This section turns to 13 films with (010) faces, whose electron affinity and ionisation energy were computed with PBEsol as implemented in VASP and are listed in the table that follows.

```
crystal	crystal structure	film	electron affinity (eV)	ionisation energy (eV)
GeSnO4(010)	P2_1/c	7.0 Å	6.3	8.1
SiGeO4(010)	Pc	15.3 Å	5.1	6.7
GaBSO2(010)	Ima2	9.0 Å	5.2	6.3
Sc5Al5In10P4N16(010)	–	8 Å, P at the surface	4.4	5.6
Al2In2PN3(010)	Cm	5.3 Å	4.5	5.3
AlB3PN3(010)	Cm	7.0 Å	4.2	5.1
LaY2ScO6(010)	–	8 Å, Sc at the surface	2.1	4.9
AlGaPN(010)	Cm	8.7 Å	4.0	4.8
Li2LuBiS4(010)	C2/m	5.8 Å	4.2	4.8
Si7Sn(010)	Cmm2	4.8 Å, H-capped	4.1	4.7
Al2InSb3(010)	Imm2	20.0 Å	4.2	4.7
LiYO2(010)	P2_1/c	9.1 Å	1.6	4.6
YSc2AlN4(010)	Cm	6.3 Å	2.1	3.7
```

The largest electron affinity in the table is found for GeSnO4(010), namely 6.3 eV, and the smallest for LiYO2(010), namely 1.6 eV. There is a general tendency for the electron affinity to increase along with the ionisation energy: a higher ionisation energy usually goes together with a larger electron affinity. An exception can be seen in LaY2ScO6(010) compared with Al2InSb3(010), since LaY2ScO6(010) has a higher ionisation energy (4.9 eV as opposed to 4.7 eV) but a smaller electron affinity (2.1 eV as opposed to 4.2 eV). For the 3 crystals that contain yttrium, the electron affinity averages 1.9 eV, whereas for the remaining crystals it averages 4.6 eV.